Below are 8 crystals that contain nitrogen with their volume per atom, formation energy and density of states near the Fermi level. All values were calculated with HSE06 using the unnamed plane-wave code.

```
crystal            volume per atom (Å³)  formation energy (eV/atom)  DOS within 0.2 eV of the Fermi level (states/eV per atom)
HfW2N (Cmmm)                       14.6                       -0.28                                                       0.51
V2AlN (P6_3/mmc)                   11.3                       -0.86                                                       0.43
Nb4WC2N3 (P-6m2)                   10.7                       -0.87                                                       0.30
ZrHf3N4 (P4/mmm)                   11.6                       -1.78                                                       0.26
InCd2N (R-3m)                      19.0                        0.46                                                       0.25
ZrTiMoN3 (Imm2)                    10.3                       -1.26                                                       0.23
Nb2AlN (P6_3/mmc)                  13.7                       -0.82                                                       0.20
NbN (NiAs type)                    10.4                       -1.27                                                       0.14
```

The highest formation energy in the table belongs to InCd2N (0.46 eV/atom), the lowest to ZrHf3N4 (-1.78 eV/atom). The tendency is clear but not strict: a higher formation energy usually means a larger volume per atom. Nb4WC2N3 goes against this: its formation energy is higher than that of ZrHf3N4 (-0.87 eV/atom against -1.78 eV/atom), yet its volume per atom is smaller (10.7 Å³ against 11.6 Å³).